# Crystals of four elements and their density and volume per atom

We calculated the density and volume per atom of 12 crystals of four elements with PET-MAD-S 1.6, using UPET, and the results are listed below. The mean atomic mass column is not computed by the method. It is fixed by the formula of each crystal.

| crystal | structure | density (g/cm³) | volume per atom (Å³) | mean atomic mass (u) |
|---|---|---|---|---|
| NiPd2RuGe2 | P-4m2 | 9.9 | 14.421 | 86.31 |
| GeSn2Te2Se | Cm | 5.9 | 29.989 | 107.37 |
| MgZn2CdO4 | Amm2 | 5.1 | 13.401 | 41.43 |
| GaIn2BN4 | Pm | 6.3 | 12.007 | 45.78 |
| CaLi2SiO4 | I-42m | 3.0 | 10.188 | 18.25 |
| AlBBiAs | R3m | 6.1 | 21.965 | 80.42 |
| Mg4CdSe2S3 | R3m | 3.1 | 24.661 | 46.38 |
| Sr2ZrTiO6 | P4mm | 5.2 | 13.220 | 41.03 |
| Zr2TiPtSi4 | Pm | 6.6 | 16.802 | 67.22 |
| Cu2HgGeTe4 | Aem2 | 6.5 | 29.074 | 113.84 |
| YSc2In2N5 | R-3m | 6.4 | 12.430 | 47.85 |
| Cd3HgTe3S | R3m | 6.0 | 32.687 | 119.08 |

Crystals with a higher mean atomic mass tend to have a larger volume per atom as well, though not in every case. Compare NiPd2RuGe2 with Mg4CdSe2S3: NiPd2RuGe2 has a higher mean atomic mass (86.31 u versus 46.38 u), and still its volume per atom of 14.421 Å³ is smaller than the 24.661 Å³ of Mg4CdSe2S3. Another exception is GaIn2BN4: it has a higher mean atomic mass than Sr2ZrTiO6 (45.78 u versus 41.03 u), but its volume per atom is smaller (12.007 Å³ versus 13.220 Å³). Keep in mind that not every crystal listed here has necessarily been made. Some are known only from calculations, and these calculations cannot show whether they can be made.